# A table of mean nearest-neighbour distance and surface energy for films that contain silver

This table summarizes mean nearest-neighbour distance and surface energy of 11 films that contain silver, as computed at the MACE-MPA-0 level with MACE.

```
crystal          crystal structure    film  mean nearest-neighbour distance (Å)  surface energy (J/m²)
Y3Ag2(100)                  P4/mbm   4.2 Å                               3.0534                    1.0
AgAu(110)                   P4/mmm  10.3 Å                               2.9145                    0.8
ScAg(110)                CsCl type  14.6 Å                               2.9137                    1.1
Ag3Pd(11-20)                 P-6m2   4.2 Å                               2.7997                    1.0
Ti2Ag(101)                  I4/mmm  11.4 Å                               2.7688                    1.7
Li2Ag(11-20)                   R3m   4.4 Å                               2.6920                    0.6
Cu2Ag3(101)                 P4/nmm   8.4 Å                               2.6822                    1.0
CsAg3S2(100)                  C2/m   7.3 Å                               2.6204                    0.4
AlCu2Ag2(11-20)                R3m   4.2 Å                               2.5378                    1.0
AlCoAg(100)                   I4mm   4.4 Å                               2.4704                    1.5
Cu3AgO2(0001)                 R-3m   9.4 Å                               1.9215                    0.3
```

Across these crystals, mean nearest-neighbour distance does not follow surface energy in any evident way. The largest mean nearest-neighbour distance in the table belongs to Y3Ag2(100) (3.0534 Å), the smallest to Cu3AgO2(0001) (1.9215 Å).